The table below gives calculated values of the substitution energy, distance to the site's neighbours and change in volume per atom for 11 tin-doped crystals. All calculations used PET-OMat-S as implemented in UPET 0.3.1.

```
crystal	crystal structure	defect	substitution energy (eV)	mean distance to neighbours (Å)	change in volume (%)
PbO2	P4_2/mnm	Sn-doped, cell of 24 atoms	-2.307	2.12	-2.08
ZnCu2SiTe4	I-42m	Sn-doped, cell of 32 atoms	-0.271	2.81	1.98
MnPtSb	half-Heusler	Sn-doped, cell of 24 atoms	-0.079	2.71	-0.27
Ti4Sb3	I-43d	Sn-doped, cell of 28 atoms	0.335	2.86	-0.01
InBSb2	P-4m2	Sn-doped, cell of 32 atoms	0.386	2.84	0.44
Al2SbAs	R3m	Sn-doped, cell of 28 atoms	0.903	2.78	1.95
TaNbAl6	C2/m	Sn-doped, cell of 24 atoms	1.099	2.91	1.81
Al2AsP	P3m1	Sn-doped, cell of 36 atoms	1.374	2.60	1.10
Al3InAs2P2	Pm	Sn-doped, +2.4% biaxial strain in the (001) plane, cell of 32 atoms	1.865	2.67	0.92
LiBeAs	P4/nmm	Sn-doped, cell of 24 atoms	1.923	2.53	2.02
Al2GaInO6	P-3m1	Sn-doped, cell of 40 atoms	5.231	2.02	2.92
```

With few exceptions, the change in volume per atom is larger where the substitution energy is higher. For Sn-doped Al3InAs2P2 and Sn-doped ZnCu2SiTe4, the trend does not hold: the substitution energy is 1.865 eV for Sn-doped Al3InAs2P2 and -0.271 eV for Sn-doped ZnCu2SiTe4, whereas the change in volume per atom is 0.92 % and 1.98 %, respectively, so the change in volume per atom of Sn-doped Al3InAs2P2 is smaller. A mean substitution energy of 2.494 eV is found for the 3 crystals that contain indium, and one of 0.372 eV for all others. Sn-doped Al2GaInO6 shows the highest substitution energy in the set, 5.231 eV, and Sn-doped PbO2 the lowest, -2.307 eV. All defects considered are neutral. Their energies are given for atoms exchanged with the pure elements.